## Calculated density, mean nearest-neighbour distance and formation energy of crystals of space group Pmm2

This entry collects the density, mean nearest-neighbour distance and formation energy of 8 crystals of space group Pmm2. The values are results of PBEsol calculations performed with VASP. The column of mean atomic mass is derived from the chemical formulae rather than from the calculations.

<table>
<tr><th>crystal</th><th>density (g/cm³)</th><th>mean atomic mass (u)</th><th>mean nearest-neighbour distance (Å)</th><th>formation energy (eV/atom)</th></tr>
<tr><td>TiAlRu6</td><td>10.368</td><td>85</td><td>2.5953</td><td>-0.1731</td></tr>
<tr><td>Li2HfPbSe4</td><td>6.497</td><td>89</td><td>2.6888</td><td>-1.0313</td></tr>
<tr><td>MnCoB4</td><td>5.721</td><td>26</td><td>1.8767</td><td>-0.3123</td></tr>
<tr><td>Ti2V2Si3Ge</td><td>5.362</td><td>44</td><td>2.4999</td><td>-0.4415</td></tr>
<tr><td>BAsC2</td><td>4.967</td><td>27</td><td>1.7505</td><td>0.6105</td></tr>
<tr><td>MgZn5Se6</td><td>4.963</td><td>69</td><td>2.4506</td><td>-0.7498</td></tr>
<tr><td>Zr2ZnPbS6</td><td>4.114</td><td>65</td><td>2.4000</td><td>-1.0133</td></tr>
<tr><td>Nb2S5</td><td>3.716</td><td>49</td><td>2.3301</td><td>-0.6237</td></tr>
</table>

The values of mean nearest-neighbour distance lie between 1.7505 Å, found for BAsC2, and 2.6888 Å, found for Li2HfPbSe4. Taken as a whole, the table shows a larger mean nearest-neighbour distance for crystals whose mean atomic mass is higher. An exception is found in Zr2ZnPbS6 and Ti2V2Si3Ge. The mean atomic mass of Zr2ZnPbS6 is higher (65 u against 44 u), but its mean nearest-neighbour distance, at 2.4000 Å, is smaller than that of Ti2V2Si3Ge, at 2.4999 Å.

The present calculations say nothing about whether each of these crystals can be made, and a number of them remain hypothetical.